**Crystals of space group P1 that contain selenium compared by lattice parameter c and maximum zone-centre phonon frequency without LO shift**

The table lists the lattice parameter c and maximum zone-centre phonon frequency without LO shift of 11 crystals of space group P1 that contain selenium, which we calculate with PET-MAD-S 1.6 in UPET 0.3.1.

| crystal | c (Å) | max. phonon at Γ, no LO shift (cm⁻¹) |
|---|---|---|
| ZnCu2SiSe3S | 6.6196 | 432 |
| ScAlCu2SeS3 | 6.6945 | 427 |
| ZnCu2GeTe2Se2 | 7.0518 | 228 |
| ZnAg2GeTe2Se2 | 7.1385 | 236 |
| AlInCu2SeS3 | 6.6986 | 414 |
| Li2ZnGeTe2Se2 | 6.9937 | 358 |
| ZrZnCu2Se3S | 6.8876 | 355 |
| SiGeSeS3 | 5.9770 | 508 |
| ZnAu2GeTe2Se2 | 6.5917 | 256 |
| AlGaCu2SeS3 | 6.5216 | 416 |
| AlTlCu2SeS3 | 6.7484 | 410 |

The maximum zone-centre phonon frequency without LO shift ranges from 228 cm⁻¹ for ZnCu2GeTe2Se2 to 508 cm⁻¹ for SiGeSeS3. The lattice parameter c mostly decreases as the maximum zone-centre phonon frequency without LO shift increases: a higher maximum zone-centre phonon frequency without LO shift usually comes with a smaller lattice parameter c. Compared with ZnAu2GeTe2Se2, AlInCu2SeS3 has a higher maximum zone-centre phonon frequency without LO shift (414 cm⁻¹ against 256 cm⁻¹) but a larger lattice parameter c (6.6986 Å against 6.5917 Å), contrary to the trend. For the 7 crystals that contain sulfur, we find a mean maximum zone-centre phonon frequency without LO shift of 423 cm⁻¹. The remaining crystals average 270 cm⁻¹.